Current results on shear modulus, lattice thermal conductivity at 300 K and Grüneisen parameter for crystals that contain zinc

In this round I calculated shear modulus, lattice thermal conductivity at 300 K and Grüneisen parameter for 7 crystals that contain zinc using VASP with PBEsol, and I list the values here.

```
crystal  structure  shear modulus (GPa)  lattice thermal conductivity at 300 K (W/(m K))  Grüneisen parameter at 300 K
K4ZnAs2       R-3m                    8                                              1.1                          1.17
Zn2TeSe      P-4m2                   25                                             12.5                          0.85
ZnS         P6_3mc                   34                                             34.5                          0.79
ZnCdTe2      P-4m2                   18                                              6.5                          0.73
ZnGeAs2      I-42d                   40                                             17.6                          0.73
ZnCd2S3      I-4m2                   21                                             10.0                          0.59
ZnCd2S3       Imm2                   22                                             10.9                          0.59
```

I find the highest shear modulus for ZnGeAs2, at 40 GPa, and the lowest shear modulus for K4ZnAs2, at 8 GPa. Broadly, a crystal with a higher lattice thermal conductivity at 300 K also has a higher shear modulus in these results. The trend does not hold for ZnS and ZnGeAs2. Although the lattice thermal conductivity at 300 K of ZnS is higher (34.5 W/(m K) compared with 17.6 W/(m K)), its shear modulus of 34 GPa is lower than the 40 GPa of ZnGeAs2.